## Table: mean nearest-neighbour distance and effective hole mass of crystals that contain bismuth

For 12 crystals that contain bismuth, we calculated the mean nearest-neighbour distance and effective hole mass with PBEsol+D3(BJ), using SIESTA. The results are collected in the following table. The column with the mean atomic mass needs no calculation, since the formula alone determines it.

| crystal | mean nearest-neighbour distance (Å) | mean atomic mass (u) | hole mass (mₑ) |
|---|---|---|---|
| CaMg2Bi2 (P-3m1) | 2.96 | 101 | 0.113 |
| Cs2LiBiCl6 (P4/mmm) | 2.78 | 69 | 2.110 |
| Ca4Bi2S (I4/mmm) | 2.77 | 87 | 0.173 |
| Rb2LiBiCl6 (P4/mmm) | 2.75 | 60 | 1.921 |
| K2LiBiCl6 (P4/mmm) | 2.72 | 51 | 0.218 |
| Ca8Bi4SO (Cmmm) | 2.66 | 86 | 0.186 |
| Ca4Bi2O (I4/mmm) | 2.64 | 85 | 0.167 |
| BaBiS2F (P4/nmm) | 2.62 | 86 | 0.703 |
| Cs2InBiF6 (Fm-3m) | 2.52 | 70 | 0.269 |
| Cs2AgBiF6 (Fm-3m) | 2.47 | 70 | 0.762 |
| Cs2NaBiF6 (Fm-3m) | 2.44 | 61 | 5.464 |
| Cs2CuBiF6 (Fm-3m) | 2.36 | 65 | 1.042 |

Of all crystals here, CaMg2Bi2 comes out with the smallest effective hole mass, 0.113 mₑ. At the other end is Cs2NaBiF6, with 5.464 mₑ. The effective hole mass and the mean atomic mass tend to move in opposite directions: where the effective hole mass is larger, the mean atomic mass is usually lower. An exception: Cs2LiBiCl6 has an effective hole mass of 2.110 mₑ and K2LiBiCl6 one of 0.218 mₑ, so the effective hole mass of Cs2LiBiCl6 is larger. Even so, the mean atomic mass of Cs2LiBiCl6 (69 u) is higher than that of K2LiBiCl6 (51 u). Splitting the table helps here: the 5 crystals that contain caesium have an average effective hole mass of 1.929 mₑ, the other crystals one of 0.497 mₑ. Along K2LiBiCl6 0.218 mₑ, Rb2LiBiCl6 1.921 mₑ, Cs2LiBiCl6 2.110 mₑ, where one element is replaced by the next one down its group, the effective hole mass goes up at each step.